For 8 crystals of space group P3m1, minimum optical phonon frequency and longitudinal speed of sound were calculated with MACE 0.3.16 at the MACE-MPA-0 level, and the results are collected below.

```
crystal	min. optical phonon at Γ (cm⁻¹)	longitudinal speed of sound (km/s)
TaMo5N6	25.4	5.5
CoNi2Ru	105.2	5.9
Cd6TeSe3S2	20.2	3.4
MgZnCd2S4	32.6	4.5
FeMoBiP	76.9	4.1
Co3Ir2Ru	70.8	5.7
MgCd2SeS2	29.4	4.1
Hf2TiC2N	108.8	7.0
```

Crystals with a higher longitudinal speed of sound mostly have a higher minimum optical phonon frequency as well, though not in every case. The trend does not hold for TaMo5N6 and FeMoBiP. Although TaMo5N6 has the higher longitudinal speed of sound (5.5 km/s against 4.1 km/s), its minimum optical phonon frequency is lower: 25.4 cm⁻¹ against 76.9 cm⁻¹. For longitudinal speed of sound, the range runs from 3.4 km/s for Cd6TeSe3S2 up to 7.0 km/s for Hf2TiC2N. Of the crystals listed, 3 contain cadmium. Their mean longitudinal speed of sound is 4.0 km/s, while the remaining ones average 5.6 km/s.